## Calculated change in volume per atom, distance to the site's neighbours and maximum gap near the Fermi level of cadmium-doped crystals

We calculate the change in volume per atom, distance to the site's neighbours and maximum gap near the Fermi level of 14 cadmium-doped crystals with r2SCAN, using VASP, and collect the results in the table below.

| crystal | crystal structure | defect | change in volume (%) | mean distance to neighbours (Å) | max. gap near the Fermi level (eV) |
|---|---|---|---|---|---|
| TlS | I4/mcm | Cd-doped, cell of 32 atoms | −2.663 | 2.590 | 0.7 |
| InAlN2 | P3m1 | Cd-doped, cell of 32 atoms | −0.204 | 2.194 | 1.0 |
| Sc4InN5 | I4/mmm | Cd-doped, cell of 50 atoms | 0.264 | 2.370 | 0.4 |
| Ba2AgSb | Heusler | Cd-doped, cell of 32 atoms | 0.619 | 3.682 | 0.5 |
| Al4Sb3As | Amm2 | Cd-doped, cell of 32 atoms | 0.749 | 2.751 | 0.5 |
| AlGa2As3 | P6_3mc | Cd-doped, cell of 36 atoms | 1.049 | 2.602 | 0.9 |
| GaInAs2 | P-4m2 | Cd-doped, cell of 32 atoms | 1.195 | 2.628 | 0.3 |
| AlN | zinc blende | Cd-doped, cell of 54 atoms | 1.760 | 2.153 | 3.3 |
| MgZn2Se3 | P3m1 | Cd-doped, cell of 24 atoms | 2.085 | 2.631 | 2.0 |
| AlGa2InO6 | R3 | Cd-doped, cell of 40 atoms | 2.812 | 2.202 | 2.7 |
| NaCNO | R3m | Cd-doped, cell of 32 atoms | 3.102 | 2.606 | 3.3 |
| RbLiSe | P4/nmm | Cd-doped, cell of 24 atoms | 4.011 | 2.851 | 2.3 |
| Ba2AlSbO6 | Fm-3m | Cd-doped, cell of 40 atoms | 4.972 | 2.159 | 2.3 |
| LiIO3 | P6_3 | Cd-doped, cell of 30 atoms | 6.282 | 2.298 | 3.7 |

Cd-doped LiIO3 has the largest maximum gap near the Fermi level in the table, 3.7 eV, and Cd-doped GaInAs2 has the smallest, 0.3 eV. As the change in volume per atom rises, the maximum gap near the Fermi level tends to rise too. Cd-doped GaInAs2 does not fit this tendency: its change in volume per atom is larger than that of Cd-doped InAlN2 (1.195 % against −0.204 %), yet its maximum gap near the Fermi level is smaller, 0.3 eV against 1.0 eV.